# Elastic constant C44 and mean nearest-neighbour distance for a set of crystals of space group P4/mmm that contain oxygen

The table below lists the elastic constant C44 and mean nearest-neighbour distance of 8 crystals of space group P4/mmm that contain oxygen, calculated with MACE-MPA-0+D3(BJ) in MACE.

```
crystal     C44 (GPa)  mean nearest-neighbour distance (Å)
BaSrTeO            18                               3.0834
BaSrSeO            21                               2.9463
BaSrSO             23                               2.8637
Ba2InSbO6          70                               2.2010
BaSrZrSnO6         75                               2.2407
La2ZnSiO6          77                               1.9950
BaZrAl2O6         131                               2.0067
HfAl2SnO6         133                               1.9839
```

The mean nearest-neighbour distance and the elastic constant C44 mostly move in opposite directions here: when the mean nearest-neighbour distance is larger, the elastic constant C44 tends to be lower. Compare BaSrZrSnO6 and Ba2InSbO6: the mean nearest-neighbour distance is larger for BaSrZrSnO6 (2.2407 Å, against 2.2010 Å), but the elastic constant C44 is higher (75 GPa, against 70 GPa). The mean nearest-neighbour distance is almost the same for La2ZnSiO6 and BaZrAl2O6, 1.9950 Å and 2.0067 Å, while the elastic constant C44 differs clearly, 77 GPa against 131 GPa. In the series BaSrSO 23 GPa, BaSrSeO 21 GPa, BaSrTeO 18 GPa, only one element changes, moving down a group of the periodic table, and the elastic constant C44 falls at every step.